### Computed values: minimum direct gaps of crystals of 5 elements

This table holds calculated minimum direct gaps for 11 crystals of 5 elements. The method was MS2, run in VASP. Relaxation of the structures was done first, with PBEsol. The column of mean atomic mass is not output of the calculations. It is taken from the formula.

\begin{tabular}{lrr}
\hline
crystal & mean atomic mass (u) & minimum direct gap (eV) \\
\hline
Hg3Pb3TeSe2S3 (P31m) & 133.8 & 0.7 \\
Ca2MgCdI2N2 (Cmm2) & 62.3 & 0.9 \\
Ca2MgHgI2N2 (Cmm2) & 73.4 & 1.1 \\
Al2GaIn3As3P3 (Cm) & 65.5 & 1.5 \\
BaSrHfPbO6 (P4\_2/mmc) & 70.7 & 2.0 \\
SrHfTiPbO6 (Pmmm) & 61.7 & 2.7 \\
BaLaPbPO6 (F-43m) & 61.0 & 3.0 \\
Na6Te2ClO8F (Fm-3m) & 32.0 & 3.4 \\
BaSrZrHfO6 (P4\_2/mmc) & 59.1 & 3.7 \\
Na6Se2ClO8F (Fm-3m) & 26.6 & 4.4 \\
Na6S2ClO8F (Fm-3m) & 21.4 & 5.4 \\
\hline
\end{tabular}

In most pairs of crystals, the one with the higher mean atomic mass has the smaller minimum direct gap. BaSrHfPbO6 and Ca2MgCdI2N2 break the tendency. With 70.7 u, the mean atomic mass of BaSrHfPbO6 is higher than the 62.3 u of Ca2MgCdI2N2. Its minimum direct gap, 2.0 eV, is larger than the 0.9 eV of Ca2MgCdI2N2. The series Na6S2ClO8F 5.4 eV, Na6Se2ClO8F 4.4 eV, Na6Te2ClO8F 3.4 eV replaces one element by the next one down its group. The minimum direct gap drops with every replacement.

Not every crystal here is known to be makeable. Some exist only on paper. Calculations like these cannot settle that.